The band gap and effective hole mass of 7 crystals of space group Cm were computed at the MS2 level with GPAW. The table below gives the results. Structure relaxation had been done earlier with PBE.

```
crystal      band gap (eV)  hole mass (mₑ)
Ga4In4As3P5            0.7           0.131
AlIn2As2P              0.9           0.155
Na2BiSbTeS3            1.0           0.664
Al3Ga2SbP4             1.0           0.355
AlGa6As5P2             1.2           0.165
AlGa3P4                1.9           0.316
ScAl2GaN4              3.1           1.907
```

Crystals with a larger band gap mostly had a larger effective hole mass as well. AlGa3P4 (band gap 1.9 eV, effective hole mass 0.316 mₑ) and Na2BiSbTeS3 (band gap 1.0 eV, effective hole mass 0.664 mₑ) did not fit: the crystal with the larger band gap had the smaller effective hole mass.